## Calculated values: Debye temperature, mean nearest-neighbour distance and Poisson's ratio of crystals of space group Fmmm

This table gives calculated Debye temperature, mean nearest-neighbour distance and Poisson's ratio for 6 crystals of space group Fmmm. The calculations used SevenNet-l3i5 and were run in SevenNet 0.13.0.

```
crystal       elastic Debye temperature (K)  mean nearest-neighbour distance (Å)  Poisson's ratio
MnCu3O4                                 296                               1.9782           0.4198
Al2Cl3F3                                539                               2.0170           0.2381
Al6NiRh3IrRu                            364                               2.5762           0.3684
ThPt2Si2                                239                               2.6001           0.3711
TiMo6                                   271                               2.7189           0.4250
Ta3Mo2                                  195                               2.7519           0.4300
```

A higher Poisson's ratio tends to go with a lower Debye temperature, although the relation is not strict. The tendency does not hold for MnCu3O4 and ThPt2Si2: MnCu3O4 has the higher Poisson's ratio of the two, 0.4198 against 0.3711, but its Debye temperature, 296 K, is higher than that of ThPt2Si2, 239 K. Of the crystals listed, Ta3Mo2 has the highest Poisson's ratio, at 0.4300, and Al2Cl3F3 has the lowest, at 0.2381.